This table contains calculated values of Poisson's ratio, Debye temperature and density for 8 crystals that contain cadmium. The calculations used PBEsol and were carried out in VASP.

| crystal | Poisson's ratio | elastic Debye temperature (K) | density (g/cm³) |
|---|---|---|---|
| Zn3CdTe3Se (P3m1) | 0.319 | 207 | 5.7 |
| SrCd3F8 (Pm-3m) | 0.364 | 316 | 5.8 |
| MgGa4CdO8 (F-43m) | 0.335 | 498 | 5.9 |
| BaSrCd4As4 (C2/m) | 0.266 | 242 | 6.2 |
| MgCdSn2O6 (R3) | 0.315 | 447 | 6.4 |
| CdCuO2 (P4/mmm) | 0.367 | 341 | 7.6 |
| CdHg5Se6 (P31m) | 0.375 | 148 | 7.6 |
| Cd6Mo (Fm-3m) | 0.299 | 259 | 8.7 |

Density ranges from 5.7 g/cm³ for Zn3CdTe3Se to 8.7 g/cm³ for Cd6Mo. Debye temperature and density do not follow each other in any evident way here.